Maximum shift of a host atom, outward shift of the neighbours and defect formation energy across point defects in crystals that contain tellurium

The table below lists the maximum shift of a host atom, outward shift of the neighbours and defect formation energy of 13 point defects in crystals that contain tellurium, all calculated with PBEsol in GPAW.

| crystal | crystal structure | defect | max. shift of a host atom (Å) | mean outward shift of neighbours (Å) | defect formation energy (eV) |
|---|---|---|---|---|---|
| Ga4TeSeS2 | – | S-on-Se antisite, sheet, cell of 32 atoms | 0.048 | -0.04 | -0.153 |
| GeBiSbTe4 | – | Bi-on-Te antisite (next to 3 Bi), sheet, cell of 28 atoms | 0.115 | -0.10 | 0.719 |
| MnBi2Te4 | – | Mn-on-Bi antisite, sheet, cell of 28 atoms | 0.412 | -0.26 | 0.791 |
| Zn7HgTe2S6 | P3m1 | S vacancy (site 3 of 6), cell of 47 atoms | 0.608 | -0.41 | 1.291 |
| Bi3SbTe6 | – | Te vacancy (site 1 of 6), sheet, cell of 19 atoms | 0.251 | -0.08 | 1.296 |
| Ge4TeSe3 | R3m | Te vacancy, cell of 31 atoms | 0.465 | -0.18 | 1.613 |
| SnPb3Te4 | Pm-3m | Pb vacancy, cell of 31 atoms | 0.051 | -0.02 | 1.836 |
| CrSiTe3 | – | Cr vacancy, sheet, cell of 29 atoms | 0.148 | 0.14 | 1.933 |
| AlGaTe2 | – | Ga-on-Te antisite (next to 3 Ga), sheet, cell of 36 atoms | 0.146 | 0.10 | 2.151 |
| Zn2HgTe2Se | P3m1 | Hg-on-Te antisite (next to 4 Zn), cell of 24 atoms | 0.134 | 0.05 | 2.385 |
| Zn2TeSe | Pm | Zn vacancy (site 1 of 6), cell of 23 atoms | 0.238 | -0.15 | 2.412 |
| Ge3TeSeS | Cm | Se vacancy, cell of 23 atoms | 0.528 | -0.23 | 2.440 |
| Hf3Te2Se2S2 | – | Hf vacancy (next to 1 S, 3 Se and 2 Te), sheet, cell of 26 atoms | 0.453 | -0.06 | 5.686 |

Of all the crystals listed, the S vacancy in Zn7HgTe2S6 has the largest maximum shift of a host atom and the S-on-Se antisite in Ga4TeSeS2 the smallest maximum shift of a host atom: 0.608 Å and 0.048 Å, respectively. Broadly, the crystals with a larger outward shift of the neighbours are the ones with a smaller maximum shift of a host atom, though there are exceptions. The Cr vacancy in CrSiTe3 and the S-on-Se antisite in Ga4TeSeS2 go against it. The outward shift of the neighbours of the Cr vacancy in CrSiTe3 is larger than that of the S-on-Se antisite in Ga4TeSeS2 (0.14 Å and -0.04 Å), but the maximum shift of a host atom of the Cr vacancy in CrSiTe3 is larger: 0.148 Å compared with 0.048 Å. Taking the 4 crystals that contain sulfur as one group, their mean maximum shift of a host atom is 0.409 Å, while the other crystals average 0.218 Å.

Note on the defects: they are neutral, and the reference for added or removed atoms is the pure elements.